For 7 point defects in crystals that contain niobium, the table gives the maximum shift of a host atom, defect formation energy and density of states near the Fermi level as calculated with PBEsol in VASP.

| crystal | crystal structure | defect | max. shift of a host atom (Å) | defect formation energy (eV) | DOS within 0.4 eV of the Fermi level (states/eV per atom) |
|---|---|---|---|---|---|
| HfTiNb2Si4 | R3m | Hf vacancy, cell of 31 atoms | 0.22 | 3.331 | 0.60 |
| NbS | NiAs type | C interstitial, cell of 37 atoms | 0.71 | 3.144 | 0.56 |
| TaNbSe2S2 | – | Se-on-S antisite, sheet, cell of 36 atoms | 0.05 | 0.400 | 0.50 |
| Nb2AlC | P6_3/mmc | Al vacancy, cell of 31 atoms | 0.07 | 3.412 | 0.46 |
| TaNb3AsP3 | Pmm2 | Nb vacancy (next to 4 As and 2 P), cell of 31 atoms | 0.09 | 3.928 | 0.40 |
| TaNb5C6 | P-6 | Nb vacancy (site 2 of 4), cell of 35 atoms | 1.02 | 6.592 | 0.35 |
| Sr3TiNb2O9 | P-3m1 | Nb-on-Sr antisite (site 1 of 2), cell of 30 atoms | 0.11 | 6.364 | 0.31 |

As a tendency, crystals whose defect formation energy is higher have a lower density of states near the Fermi level. An exception is the Hf vacancy in HfTiNb2Si4: its defect formation energy is higher than that of the Se-on-S antisite in TaNbSe2S2 (3.331 eV against 0.400 eV), yet its density of states near the Fermi level is higher (0.60 states/eV per atom against 0.50 states/eV per atom). No crystal in the table exceeds the density of states near the Fermi level of the Hf vacancy in HfTiNb2Si4 (0.60 states/eV per atom), and none falls below that of the Nb-on-Sr antisite in Sr3TiNb2O9 (0.31 states/eV per atom).